This page collects the calculated substitution energy and distance to the site's neighbours of 11 point defects in crystals that contain magnesium, obtained with PET-MAD-S 1.6 in UPET.

| crystal | crystal structure | defect | substitution energy (eV) | mean distance to neighbours (Å) |
|---|---|---|---|---|
| MgZn2O3 | I-4m2 | Al-doped, −2.4% biaxial strain in the (001) plane, cell of 30 atoms | -0.93 | 1.79 |
| MgO | wurtzite | Al-doped, cell of 36 atoms | 0.05 | 1.80 |
| Mg2SnPCl3 | P4/mmm | Al-doped, cell of 28 atoms | -1.22 | 2.50 |
| Mg2Zn2SiGeS8 | C2/m | Li-doped, cell of 28 atoms | -0.03 | 2.51 |
| Mg2Cd3Te5 | R3m | Li-doped, cell of 30 atoms | 0.56 | 2.75 |
| Mg3Cu2As2Te | P4/mmm | Br-doped, cell of 32 atoms | -0.40 | 2.85 |
| Mg2AsH | P4/mmm | Se-doped, cell of 32 atoms | -0.87 | 2.87 |
| Li7Mg | P-6m2 | Zn-doped, cell of 48 atoms | -0.19 | 2.95 |
| Mg3Sb2 | P-3m1 | In-doped, cell of 30 atoms | 0.97 | 3.04 |
| MgIn3 | Cu3Au type | Zn-doped, cell of 32 atoms | 0.61 | 3.20 |
| La2Mg17 | R-3m | Lu-doped, cell of 38 atoms | 1.16 | 3.74 |

Where the substitution energy is higher, the distance to the site's neighbours is usually larger too. Not all crystals follow this. Al-doped MgO has a higher substitution energy than Se-doped Mg2AsH (0.05 eV against -0.87 eV) but a smaller distance to the site's neighbours (1.80 Å against 2.87 Å). The substitution energy ranges from -1.22 eV for Al-doped Mg2SnPCl3 to 1.16 eV for Lu-doped La2Mg17. All defects are neutral. Their energies refer to atoms exchanged with the pure elements.